### A look at formation energy, density and mean nearest-neighbour distance across crystals that contain silver

Below you'll find the formation energy, density and mean nearest-neighbour distance of 11 crystals that contain silver. Everything was calculated in VASP 6.6.1 at the PBEsol level.

| crystal | structure | formation energy (eV/atom) | density (g/cm³) | mean nearest-neighbour distance (Å) |
|---|---|---|---|---|
| GaCd2AgS4 | I-42m | -0.570 | 4.83 | 2.3738 |
| GaAgTeS | I2_12_12_1 | -0.337 | 5.61 | 2.4459 |
| Li2CdAg3 | P-3m1 | -0.184 | 7.68 | 2.6910 |
| NaAgPtH4 | I-4m2 | -0.126 | 7.00 | 1.8595 |
| CuAgAs2S2 | Pmc2_1 | -0.114 | 5.15 | 2.2999 |
| Ag2HCl | R-3m | -0.063 | 7.19 | 2.3299 |
| AgSbTeSe | I-4m2 | -0.063 | 7.26 | 2.8314 |
| MgAg5P | P4/mmm | -0.017 | 8.12 | 2.6552 |
| Ag3Sn | Imm2 | -0.010 | 10.02 | 2.8798 |
| Zn2AgH3O | P4/mmm | 0.024 | 5.56 | 1.9827 |
| CuAg2Rh | Cmmm | 0.201 | 10.90 | 2.7092 |

Of all the crystals listed, CuAg2Rh comes out with the highest density, 10.90 g/cm³, while GaCd2AgS4 has the lowest, 4.83 g/cm³. In most cases, a crystal with a higher density also has a larger mean nearest-neighbour distance. It doesn't hold for NaAgPtH4 compared with GaCd2AgS4. Its density is higher (7.00 g/cm³ against 4.83 g/cm³), yet its mean nearest-neighbour distance, at 1.8595 Å, is smaller than that of GaCd2AgS4, at 2.3738 Å. Ag2HCl and AgSbTeSe have nearly the same density, 7.19 g/cm³ and 7.26 g/cm³, but their mean nearest-neighbour distance differs clearly: 2.3299 Å against 2.8314 Å.